### Calculated band gaps for crystals that contain silicon

The table lists band gaps for 19 crystals that contain silicon, calculated at the PBE0@PBE level with GPAW. All crystal structures are those relaxed with r2SCAN before the present runs. The formula alone fixes the mean atomic mass, so this column is not a computed result.

```
crystal,mean atomic mass (u),band gap (eV)
Si7Ge (I-42m),34,1.6
Si3Ge3N8 (Pm),30,5.6
Hf2SiGeO8 (I-4),49,7.3
Hf2SiSnO8 (Imm2),53,5.2
Cs2SiF6 (Fm-3m),45,10.2
SiC (wurtzite),20,3.8
SnSiO4 (I-4),35,5.9
HfSiC2 (R3m),58,2.7
Si3SnO8 (P1),28,6.4
SiO2 (P6_422),20,8.3
Mg2In2CdSiO8 (Cm),39,3.7
Hf2SiSnO8 (I-4m2),53,6.1
Si7Sn (I-42m),39,1.6
Zr2SiSnO8 (Pmmm),38,4.3
Si2SnN4 (Imma),33,3.7
WSi2GeO8 (P3m1),37,4.3
SnSiO4 (Pc),35,5.4
Si15Ge (Amm2),31,1.8
Si2GeC (I-42d),35,1.7
```

No clear link between mean atomic mass and band gap appears among these crystals. The 3 crystals that contain carbon have a mean band gap of 2.7 eV, the others one of 5.1 eV.